**Calculated density of states near the Fermi level and maximum atomic spin moment of crystals of space group Cmmm that contain platinum**

Listed below are 12 crystals of space group Cmmm that contain platinum together with their density of states near the Fermi level and maximum atomic spin moment. All values were calculated with PBEsol using FLEUR.

```
crystal,DOS within 0.2 eV of the Fermi level (states/eV per atom),max. spin moment of an atom (μB)
CoNi2Pt,1.37,1.9
CoNiPt2,1.24,1.9
Co2NiPt,1.10,1.7
FeNi2Pt,1.05,2.9
Fe4Co5Pt,0.95,2.6
Fe2CoPt,0.92,2.7
Mn3Zn4Pt,0.65,3.1
Mn3Ni2Pt,0.65,3.5
Fe2PdPt,0.64,2.9
Fe2NiPt,0.63,2.7
Mn2NiPt,0.62,3.6
Fe3Ni2Pt,0.62,2.7
```

In general, the maximum atomic spin moment is smaller where the density of states near the Fermi level is higher. Mn3Zn4Pt and Fe3Ni2Pt go against this. Although the density of states near the Fermi level of Mn3Zn4Pt (0.65 states/eV per atom) is higher than that of Fe3Ni2Pt (0.62 states/eV per atom), a larger maximum atomic spin moment is obtained for Mn3Zn4Pt: 3.1 μB against 2.7 μB. Averaged over the 5 crystals that contain cobalt, the density of states near the Fermi level is 1.12 states/eV per atom. For the remaining crystals, the average is 0.69 states/eV per atom.